# Nickel-doped crystals that contain rhodium: distance to the site's neighbours, density of states near the Fermi level, substitution energy and change in volume per atom

The table lists the distance to the site's neighbours, density of states near the Fermi level, substitution energy and change in volume per atom of 9 nickel-doped crystals that contain rhodium, calculated with r2SCAN in the unnamed code.

```
crystal	crystal structure	defect	mean distance to neighbours (Å)	DOS within 0.4 eV of the Fermi level (states/eV per atom)	substitution energy (eV)	change in volume (%)
MgRh6As4	P-6m2	Ni-doped, cell of 33 atoms	2.411	0.46	0.50	-0.607
Cr3Rh	Pm-3n	Ni-doped, cell of 32 atoms	2.487	1.33	-0.01	-0.971
CuRh2Si	Heusler	Ni-doped, cell of 32 atoms	2.507	0.45	0.28	-0.042
Al4RhRu3	Im-3m	Ni-doped, cell of 32 atoms	2.570	0.62	0.76	-0.605
Al6CoRh2Ru3	Cmmm	Ni-doped, cell of 48 atoms	2.586	0.42	-0.50	0.159
VRh	P4/mmm	Ni-doped, cell of 32 atoms	2.620	1.02	0.44	-0.776
Rh	fcc	Ni-doped, cell of 27 atoms	2.670	1.41	0.36	-0.703
Zr2Rh	I4/mcm	Ni-doped, cell of 24 atoms	2.759	1.18	0.80	-1.225
Ti2Al2RhIrRu2	I4mm	Ni-doped, cell of 32 atoms	2.788	0.30	1.32	-0.528
```

- As a rule, the density of states near the Fermi level is lower where the change in volume per atom is larger.
- Ni-doped Rh runs against this tendency: its change in volume per atom is larger than that of Ni-doped Zr2Rh (−0.703 % against −1.225 %), yet its density of states near the Fermi level is higher (1.41 states/eV per atom against 1.18 states/eV per atom).
- The density of states near the Fermi level ranges from 0.30 states/eV per atom for Ni-doped Ti2Al2RhIrRu2 to 1.41 states/eV per atom for Ni-doped Rh.
- Splitting the table, we find a mean density of states near the Fermi level of 0.45 states/eV per atom for the 3 crystals that contain ruthenium and of 0.97 states/eV per atom for all others.

The defect energies refer to neutral defects, with atoms exchanged with the pure elements.